Calculated distance to the site's neighbours, density of states near the Fermi level and substitution energy for lead-doped crystals

Here you will find 18 lead-doped crystals together with their distance to the site's neighbours, density of states near the Fermi level and substitution energy. Every value comes from a PBE calculation run in the unnamed code.

\begin{tabular}{lrrrrr}
\hline
crystal & crystal structure & defect & mean distance to neighbours (Å) & DOS within 0.4 eV of the Fermi level (states/eV per atom) & substitution energy (eV) \\
\hline
La3Ga2In3Tl & P3 & Pb-doped, cell of 27 atoms & 3.296 & 0.6 & 0.18 \\
Li2Mg & Cmcm & Pb-doped, cell of 36 atoms & 3.135 & 0.5 & -1.13 \\
ZrTiInN & P-6m2 & Pb-doped, cell of 32 atoms & 3.111 & 0.6 & 0.57 \\
Li5Al4 & C2/m & Pb-doped, cell of 72 atoms & 3.021 & 0.2 & 0.12 \\
Ti2TaVSi4 & Pmm2 & Pb-doped, cell of 32 atoms & 2.965 & 0.6 & 2.88 \\
AlGaInBSb4 & Cm & Pb-doped, cell of 32 atoms & 2.948 & 0.2 & 0.89 \\
Cu3HgC & R-3m & Pb-doped, cell of 35 atoms & 2.937 & 0.3 & 0.31 \\
Al5Mo & R-3c & Pb-doped, cell of 36 atoms & 2.910 & 0.3 & 2.51 \\
Ti2SeS & Imm2 & Pb-doped, cell of 32 atoms & 2.787 & 0.5 & 4.65 \\
Ni2CuSn & Amm2 & Pb-doped, cell of 32 atoms & 2.730 & 0.6 & 1.17 \\
TiAl6Pt2 & I4/mmm & Pb-doped, cell of 36 atoms & 2.723 & 0.6 & 2.10 \\
Ti5SnN6 & C2/m & Pb-doped, cell of 24 atoms & 2.672 & 0.4 & 6.55 \\
AlGaW2B2 & Amm2 & Pb-doped, cell of 30 atoms & 2.581 & 0.2 & 3.86 \\
ZrHfN2 & P-1 & Pb-doped, cell of 32 atoms & 2.493 & 0.3 & 6.67 \\
TaWMoN3 & R3 & Pb-doped, +0.75\% biaxial strain in the (0001) plane, cell of 24 atoms & 2.464 & 0.4 & 3.56 \\
HfTi4N5 & R-3m & Pb-doped, cell of 40 atoms & 2.403 & 0.4 & 7.81 \\
TaNbC2 & P-6m2 & Pb-doped, cell of 36 atoms & 2.361 & 0.4 & 6.30 \\
Al2In6AsN7 & Cm & Pb-doped, cell of 32 atoms & 2.332 & 0.1 & 1.92 \\
\hline
\end{tabular}

If you sort by substitution energy, Pb-doped HfTi4N5 comes out on top with 7.81 eV, while Pb-doped Li2Mg sits at the bottom with -1.13 eV. There is a general trend in the table for the distance to the site's neighbours to be smaller where the substitution energy is higher.

An example that goes the other way: the substitution energy of Pb-doped Ti2SeS (4.65 eV) is higher than that of Pb-doped Al2In6AsN7 (1.92 eV), and still Pb-doped Ti2SeS has a larger distance to the site's neighbours, 2.787 Å compared with 2.332 Å. If you split the table, the 6 crystals that contain nitrogen come to a mean substitution energy of 4.51 eV, compared with 1.99 eV for the rest.

We treat the defects as neutral and take the pure elements as the source and sink for added or removed atoms.